Calculations with SevenNet-l3i5+D3(BJ), run in SevenNet 0.13.0, provide the Debye temperature, mean nearest-neighbour distance and bulk modulus of the 8 crystals of space group P1 below. The mean atomic mass listed here derives from the formula and needs no calculation.

```
crystal         elastic Debye temperature (K)  mean nearest-neighbour distance (Å)  bulk modulus (GPa)  mean atomic mass (u)
Mg3ZnSi2Sn2O12                         470.41                               1.8411               103.8                    31
AlInPO5                                439.12                               1.6873                66.0                    32
AlIn3P2O10                             402.76                               1.7070                65.1                    37
Ta6NbSbN8O8                            395.51                               1.9490               204.9                    64
Mg4SiGe3N8                             671.29                               1.8789               159.1                    28
Si11GeN16                              911.85                               1.7340               218.6                    22
Al5GaIn2Sb4As4                         192.54                               2.5332                55.7                    76
Al5Ga2InSb4As4                         201.84                               2.5261                58.6                    73
```

The Debye temperature ranges from 192.54 K for Al5GaIn2Sb4As4 to 911.85 K for Si11GeN16. Sorting the crystals by Debye temperature gives exactly the reverse of the order by mean atomic mass. The mean Debye temperature is 684.52 K for the 3 crystals that contain silicon and 326.35 K for all other entries.